Crystals with the cubic perovskite structure that contain fluorine compared by band gap and volume per atom

This table gives band gap and volume per atom for 6 crystals with the cubic perovskite structure that contain fluorine. None of these values are measured. They come from AM05 calculations carried out in Quantum ESPRESSO 7.5. Keep in mind that the mean atomic mass is taken from the formula and is not an outcome of the calculations.

| crystal | band gap (eV) | volume per atom (Å³) | mean atomic mass (u) |
|---|---|---|---|
| KPdF3 | 0.0 | 15.437 | 41 |
| KCdF3 | 2.9 | 17.305 | 42 |
| KMgF3 | 7.0 | 13.028 | 24 |
| KZnF3 | 3.6 | 13.605 | 32 |
| RbCdF3 | 3.0 | 17.666 | 51 |
| KPtF3 | 0.0 | 16.166 | 58 |

The mean atomic mass and the volume per atom tend to go together in this table: a higher mean atomic mass usually comes with a larger volume per atom. KPtF3 and KCdF3 go against this trend. KPtF3 has the higher mean atomic mass of the two (58 u against 42 u), yet its volume per atom (16.166 Å³) is smaller than that of KCdF3 (17.305 Å³). The volume per atom ranges from 13.028 Å³ for KMgF3 to 17.666 Å³ for RbCdF3.